This table covers 8 point defects in crystals that contain germanium. The maximum shift of a host atom and outward shift of the neighbours shown for each were calculated with LDA, with CP2K as the code.

```
crystal      crystal structure                                                       defect  max. shift of a host atom (Å)  mean outward shift of neighbours (Å)
Si2GeC                   P-4m2                          Si-on-Ge antisite, cell of 32 atoms                          0.029                                -0.028
SiGe5                     P3m1                          Ge-on-Si antisite, cell of 24 atoms                          0.037                                 0.031
GeSn2Te2Se                P3m1                          Sn-on-Se antisite, cell of 24 atoms                          0.097                                -0.026
SiGe4Sn                     Cm  Ge-on-Sn antisite (next to 2 Ge and 2 Si), cell of 36 atoms                          0.127                                -0.122
Si2Ge3Sn                  P3m1            Sn-on-Ge antisite (site 1 of 6), cell of 48 atoms                          0.133                                 0.109
GeBi2Sb2Te7              P-3m1                  Te vacancy (next to 6 Bi), cell of 35 atoms                          0.150                                -0.149
Ge2TeS                      Pm                          Ge-on-Te antisite, cell of 32 atoms                          0.252                                -0.176
SiGe3                   P6_3mc         Ge vacancy (next to 1 Ge and 3 Si), cell of 31 atoms                          2.253                                -0.600
```

Looking at the outward shift of the neighbours, the Sn-on-Ge antisite in Si2Ge3Sn comes out on top with 0.109 Å, and the Ge vacancy in SiGe3 comes last with -0.600 Å. On the whole, the outward shift of the neighbours goes down as the maximum shift of a host atom goes up: where the maximum shift of a host atom is larger, the outward shift of the neighbours is mostly smaller. For the Sn-on-Ge antisite in Si2Ge3Sn against the Si-on-Ge antisite in Si2GeC it works the other way: the larger maximum shift of a host atom belongs to the Sn-on-Ge antisite in Si2Ge3Sn (0.133 Å against 0.029 Å), but the outward shift of the neighbours of the Sn-on-Ge antisite in Si2Ge3Sn is larger (0.109 Å against -0.028 Å).